# Calculated formation energy, density and volume per atom of crystals of space group Fm-3m

Using MACE 0.3.16 at the MACE-MPA-0 level, the formation energy, density and volume per atom were obtained for 11 crystals of space group Fm-3m. They are listed below.

```
crystal    formation energy (eV/atom)  density (g/cm³)  volume per atom (Å³)
K2InCuCl6                       -1.42              3.0                 26.33
K2PtBr6                         -1.16              4.1                 33.56
Sc6In2O                         -0.96              4.7                 20.43
NaSr2IO6                        -1.95              5.0                 13.87
Mg2TaAlO6                       -2.65              5.3                 11.13
Sr2ZrSnO6                       -2.87              5.6                 14.26
Sr2LaHfO6                       -3.03              5.8                 16.80
LaPb2PO6                        -2.09              8.2                 13.69
HfNbPb2O6                       -2.38              9.2                 14.12
FeNi6Pt                         -0.06             10.6                 11.77
Ni3Pt                            0.04             12.5                 12.35
```

The volume per atom tends to fall as the density rises. The tendency does not hold for HfNbPb2O6 and Mg2TaAlO6. Although HfNbPb2O6 has the higher density of the two (9.2 g/cm³, 5.3 g/cm³), its volume per atom of 14.12 Å³ is larger than the 11.13 Å³ of Mg2TaAlO6. The mean atomic mass of HfNbPb2O6 is 78.18 u, compared with 35.25 u for Mg2TaAlO6. This heavier mass more than makes up for its larger volume per atom, so HfNbPb2O6 is the denser. Sr2LaHfO6 and NaSr2IO6 are a further exception. Sr2LaHfO6 has the higher density (5.8 g/cm³ against 5.0 g/cm³), yet its volume per atom of 16.80 Å³ is larger than that of NaSr2IO6, which is 13.87 Å³. Density is mass per volume, and here the mass decides it: an average of 58.86 u per atom in Sr2LaHfO6 against 42.11 u in NaSr2IO6. Hence Sr2LaHfO6 is denser despite its larger volume per atom. K2PtBr6 has the largest volume per atom in the table (33.56 Å³) and Mg2TaAlO6 the smallest (11.13 Å³). Crystals that contain oxygen (7 of them) have an average volume per atom of 14.90 Å³, and the others one of 21.00 Å³.